Density of states near the Fermi level, maximum atomic spin moment and mean nearest-neighbour distance of films with (100) faces

For this report, 9 films with (100) faces were studied. Their density of states near the Fermi level, maximum atomic spin moment and mean nearest-neighbour distance, as calculated with PBE in Quantum ESPRESSO 7.5, are shown in the table.

```
crystal         crystal structure                     film  DOS within 0.2 eV of the Fermi level (states/eV per atom)  max. spin moment of an atom (μB)  mean nearest-neighbour distance (Å)
MnNi3Pt(100)                    –   8 Å, Mn at the surface                                                      1.175                             3.727                                2.503
MnMo(100)                    Cmmm                    7.8 Å                                                      1.068                             3.502                                2.538
Fe3Co2Pd(100)                Cmmm                    6.0 Å                                                      0.846                             3.059                                2.473
Fe2Ru(100)                   Fmmm                    7.2 Å                                                      1.364                             2.837                                2.422
Fe3Ni2(100)                  C2/m                   11.6 Å                                                      1.048                             2.705                                2.392
CoNi3PdPt(100)                  –  13 Å, Pd at the surface                                                      1.389                             2.031                                2.519
VWO4(100)                    Cmmm                   13.3 Å                                                      0.388                             1.265                                1.903
TiNbO4(100)                 I-4m2                    5.9 Å                                                      0.319                             0.169                                1.910
LaCoSi(100)                P4/nmm                    8.1 Å                                                      0.592                             0.000                                2.464
```

Crystals with a larger mean nearest-neighbour distance mostly have a higher density of states near the Fermi level as well, although this is a tendency and not a strict rule. MnMo(100) departs from this tendency: its mean nearest-neighbour distance is larger than that of Fe2Ru(100) (2.538 Å against 2.422 Å), yet its density of states near the Fermi level is lower (1.068 states/eV per atom against 1.364 states/eV per atom). MnMo(100) has the largest mean nearest-neighbour distance in the table (2.538 Å), while the smallest mean nearest-neighbour distance belongs to VWO4(100) (1.903 Å).